For 14 films that contain nickel, the following table gives the work function and maximum atomic spin moment as calculated with PBE in SIESTA 5.4.2. A relaxation with PBEsol provides the crystal structures used here.

```json
[
  {"crystal": "VNiSi(110)", "crystal structure": "half-Heusler", "film": "9.6 Å", "work function (eV)": 4.4, "max. spin moment of an atom (μB)": 0.2},
  {"crystal": "FeCo2Ni2(100)", "crystal structure": "C2/m", "film": "10.6 Å", "work function (eV)": 4.2, "max. spin moment of an atom (μB)": 2.8},
  {"crystal": "Co2NiPd(110)", "crystal structure": "Pmmm", "film": "8.3 Å", "work function (eV)": 4.9, "max. spin moment of an atom (μB)": 1.9},
  {"crystal": "FeNi2Pd2Pt(100)", "crystal structure": "C2", "film": "6.5 Å", "work function (eV)": 5.1, "max. spin moment of an atom (μB)": 3.2},
  {"crystal": "CoNiCu(110)", "crystal structure": "I4mm", "film": "3.5 Å", "work function (eV)": 4.6, "max. spin moment of an atom (μB)": 1.9},
  {"crystal": "NiCuO4(110)", "crystal structure": "Imma", "film": "4.0 Å", "work function (eV)": 6.6, "max. spin moment of an atom (μB)": 0.3},
  {"crystal": "MnCoNiPt(110)", "crystal structure": "Pmm2", "film": "8.5 Å", "work function (eV)": 4.8, "max. spin moment of an atom (μB)": 3.8},
  {"crystal": "MnNi3(111)", "crystal structure": "Cu3Au type", "film": "4.0 Å", "work function (eV)": 4.6, "max. spin moment of an atom (μB)": 3.6},
  {"crystal": "Ni6Pt(100)", "crystal structure": "C2/m", "film": "10.0 Å", "work function (eV)": 4.2, "max. spin moment of an atom (μB)": 0.8},
  {"crystal": "NiAg(110)", "crystal structure": "CsCl type", "film": "12.7 Å", "work function (eV)": 4.5, "max. spin moment of an atom (μB)": 0.5},
  {"crystal": "FeNi(11-20)", "crystal structure": "R-3m", "film": "7.4 Å", "work function (eV)": 3.8, "max. spin moment of an atom (μB)": 3.0},
  {"crystal": "Na2LiNi3O6(001)", "crystal structure": "P-1", "film": "18.6 Å", "work function (eV)": 3.3, "max. spin moment of an atom (μB)": 0.8},
  {"crystal": "Fe2Ni(10-11)", "crystal structure": "CdI2 type", "film": "4.0 Å", "work function (eV)": 4.6, "max. spin moment of an atom (μB)": 2.8},
  {"crystal": "Ni2Pt(001)", "crystal structure": "Immm", "film": "15.5 Å", "work function (eV)": 4.0, "max. spin moment of an atom (μB)": 0.8}
]
```

The work function is largest for NiCuO4(110), at 6.6 eV, and smallest for Na2LiNi3O6(001), at 3.3 eV. The table shows no clear relation between the maximum atomic spin moment and the work function.